Calculated values of mean nearest-neighbour distance and density are reported here for 15 crystals of space group C2/m that contain selenium. They were obtained with VASP 6.6.1 at the r2SCAN level. We note that the mean atomic mass follows from the composition and was not computed.

| crystal | mean nearest-neighbour distance (Å) | mean atomic mass (u) | density (g/cm³) |
|---|---|---|---|
| MgVSe2 | 2.69 | 58.3 | 4.929 |
| Sc8TeSe7 | 2.71 | 65.0 | 5.101 |
| Ge5Se3S2 | 2.72 | 66.4 | 5.225 |
| CrCo2Se4 | 2.42 | 69.4 | 6.539 |
| FeSe4 | 2.35 | 74.3 | 6.061 |
| Se | 2.64 | 79.0 | 5.716 |
| Zn3Te2Se | 2.67 | 88.4 | 6.638 |
| Mg3SnPb2Se6 | 2.84 | 90.0 | 6.061 |
| Cd8TeSe7 | 2.82 | 98.7 | 6.901 |
| Cd6Te3Se2S | 2.79 | 103.9 | 6.755 |
| Cd3SnTe2Se2 | 2.89 | 108.6 | 6.772 |
| Cs8TeSeS2 | 3.58 | 111.2 | 3.684 |
| CdPb3Se4 | 2.94 | 131.2 | 7.833 |
| SnPb5Se6 | 3.05 | 135.7 | 7.732 |
| Pb4Te3Se | 3.18 | 161.3 | 8.011 |

There is a broad tendency for the mean nearest-neighbour distance to increase with the mean atomic mass: entries with a higher mean atomic mass mostly show a larger mean nearest-neighbour distance. A comparison of FeSe4 and MgVSe2 runs against this tendency. FeSe4 has the higher mean atomic mass of the two (74.3 u against 58.3 u), while its mean nearest-neighbour distance (2.35 Å) is smaller than that of MgVSe2 (2.69 Å).

Another such case involves Se and Sc8TeSe7. Here Se has the higher mean atomic mass (79.0 u versus 65.0 u), whereas its mean nearest-neighbour distance (2.64 Å) is smaller than that of Sc8TeSe7 (2.71 Å). The values of mean nearest-neighbour distance span the interval between 2.35 Å, for FeSe4, and 3.58 Å, for Cs8TeSeS2.